**Computed band gap and shortest interatomic distance of selected crystals of space group Imma**

Listed here are 7 crystals of space group Imma together with their band gap and shortest interatomic distance, each obtained from a PBEsol calculation in the unnamed code.

| crystal | band gap (eV) | shortest distance (Å) |
|---|---|---|
| SrHfO3 | 4.00 | 2.07 |
| LuZn2 | 0.00 | 2.50 |
| SrZrO3 | 3.59 | 2.09 |
| SiO2 | 5.50 | 1.60 |
| Ca3SiO | 0.00 | 2.34 |
| Ca3GeO | 0.00 | 2.34 |
| BaPbO3 | 0.27 | 2.18 |

Taken as a whole, the table shows a tendency for the band gap to be smaller in crystals whose shortest interatomic distance is larger.